The table below lists the electron affinity and surface energy of 9 films that contain yttrium, all calculated with r2SCAN in GPAW 26.7.0.

| crystal | crystal structure | film | electron affinity (eV) | surface energy (J/m²) |
|---|---|---|---|---|
| RbYS2(11-20) | R-3m | 8.2 Å | 1.827 | 0.66 |
| YClO(100) | P4/nmm | 5.8 Å | 1.849 | 0.98 |
| Ba2YTaO6(110) | Fm-3m | 6.0 Å | 2.528 | 1.43 |
| YN(001) | rock salt | 14.6 Å | 2.743 | 1.14 |
| YNbO4(010) | Imm2 | 9.9 Å | 3.067 | 0.79 |
| YTeCl(11-20) | P6_3mc | 6.4 Å | 3.302 | 0.55 |
| YPtBi(110) | half-Heusler | 4.8 Å | 3.365 | 1.05 |
| YAuSn(110) | half-Heusler | 4.7 Å | 3.461 | 1.21 |
| YAs(001) | rock salt | 5.7 Å | 3.874 | 0.74 |

For the crystals at hand, the electron affinity does not follow the surface energy in any recognisable way. The surface energy spans a range from 0.55 J/m² for YTeCl(11-20) up to 1.43 J/m² for Ba2YTaO6(110).